Calculations with mBJ in VASP gave band gaps for 15 crystals of space group Amm2 that contain oxygen. The results are listed below. These calculations start from structures relaxed with another method, r2SCAN. The mean atomic mass follows directly from the formula. It was not calculated.

```json
[
  {"crystal": "Ba2TiPbO6", "mean atomic mass (u)": 62.6, "band gap (eV)": 1.2},
  {"crystal": "NbAlSn2O6", "mean atomic mass (u)": 45.3, "band gap (eV)": 1.6},
  {"crystal": "NbAlPb2O6", "mean atomic mass (u)": 63.0, "band gap (eV)": 1.9},
  {"crystal": "BaSn2PbO6", "mean atomic mass (u)": 67.8, "band gap (eV)": 2.7},
  {"crystal": "K3TaNb2O9", "mean atomic mass (u)": 41.9, "band gap (eV)": 2.9},
  {"crystal": "Ba2SrTi3O9", "mean atomic mass (u)": 43.3, "band gap (eV)": 2.9},
  {"crystal": "BaCaTi2O6", "mean atomic mass (u)": 36.9, "band gap (eV)": 3.0},
  {"crystal": "CaZn3O4", "mean atomic mass (u)": 37.5, "band gap (eV)": 3.1},
  {"crystal": "Ba2HfTiO6", "mean atomic mass (u)": 59.7, "band gap (eV)": 3.6},
  {"crystal": "Zr3TiO8", "mean atomic mass (u)": 37.5, "band gap (eV)": 3.7},
  {"crystal": "PbZrO3", "mean atomic mass (u)": 69.3, "band gap (eV)": 3.7},
  {"crystal": "Ba3SrZr2O8", "mean atomic mass (u)": 57.9, "band gap (eV)": 4.1},
  {"crystal": "BaSr3Zr2O8", "mean atomic mass (u)": 50.8, "band gap (eV)": 4.1},
  {"crystal": "BaCaZr2O6", "mean atomic mass (u)": 45.6, "band gap (eV)": 4.3},
  {"crystal": "BaCaHf2O6", "mean atomic mass (u)": 63.0, "band gap (eV)": 5.2}
]
```

The band gap is largest for BaCaHf2O6 (5.2 eV) and smallest for Ba2TiPbO6 (1.2 eV). The mean atomic mass and the band gap show no clear relation in this table.

Going down the group, the band gap rises steadily: BaCaTi2O6 3.0 eV, BaCaZr2O6 4.3 eV, BaCaHf2O6 5.2 eV. For Ba2TiPbO6 and BaCaHf2O6, the mean atomic mass is close: 62.6 u and 63.0 u. The band gap, however, is 1.2 eV for Ba2TiPbO6 and 5.2 eV for BaCaHf2O6.